**Values of distance to the site's neighbours, substitution energy and change in volume per atom calculated for point defects in crystals that contain aluminium**

The 8 point defects in crystals that contain aluminium in the table were treated with PBE+D3(BJ) in CP2K 2026.2, and their distance to the site's neighbours, substitution energy and change in volume per atom are given as calculated.

| crystal | crystal structure | defect | mean distance to neighbours (Å) | substitution energy (eV) | change in volume (%) |
|---|---|---|---|---|---|
| CaAlF5 | C2/c | Ge-doped, cell of 28 atoms | 2.02 | 6.427 | 3.223 |
| Al4AsP3 | R3m | Sb-doped, cell of 32 atoms | 2.56 | 1.177 | 1.611 |
| GaAlAs2 | P-4m2 | In-doped, cell of 32 atoms | 2.62 | 0.342 | 1.404 |
| AlCuTe2 | I-42d | Cd-doped, cell of 32 atoms | 2.79 | 0.509 | 1.057 |
| AlGaInP3 | P3m1 | Cd-doped, cell of 36 atoms | 2.55 | 1.452 | 0.941 |
| Al2Ga2PN3 | P3m1 | S-doped, cell of 32 atoms | 2.31 | -0.444 | 0.124 |
| Al2SbAs | P-4m2 | Si-doped, cell of 32 atoms | 2.55 | 1.602 | -0.050 |
| Al2GaSb3 | P3m1 | Si-doped, cell of 24 atoms | 2.44 | 0.882 | -2.257 |

Among these crystals, the change in volume per atom is largest for Ge-doped CaAlF5 (3.223 %) and smallest for Si-doped Al2GaSb3 (-2.257 %). Between the change in volume per atom and the substitution energy of these crystals there is no clear connection. Averaged over the 4 crystals that contain gallium, the change in volume per atom is 0.053 %, against 1.460 % for the rest.